Crystals that contain tantalum, with calculated formation energy and density

Each row holds one of 11 crystals that contain tantalum. The columns give the formation energy and density, calculated with PBEsol in VASP.

```
crystal        structure  formation energy (eV/atom)  density (g/cm³)
NaLiTa3MnO8          R3m                     −2.3158            7.503
TaNb2BiO10           P-4                     −2.1802            6.289
Ta4VN5             P-6m2                     −1.3339           13.685
Ti3TaC4            Pm-3m                     −0.9120            7.577
TaNbCN               P-6                     −0.7893           10.733
Ta6C2N              P312                     −0.7787           15.433
Hf2TaNbWC5            Cm                     −0.6845           12.932
TaMo2CN2            P3m1                     −0.6616           11.108
TaReMoP3            Amm2                     −0.6504           10.636
TaNb5C6            P-62m                     −0.5492            9.050
Hf4TiTaNb2Si8       Cmmm                     −0.4759            8.770
```

Hf4TiTaNb2Si8 has the highest formation energy, with −0.4759 eV/atom. NaLiTa3MnO8 has the lowest, with −2.3158 eV/atom. No clear link between the density and the formation energy appears in these data. The 6 crystals that contain carbon have a mean formation energy of −0.7292 eV/atom. The other crystals have a mean of −1.3912 eV/atom.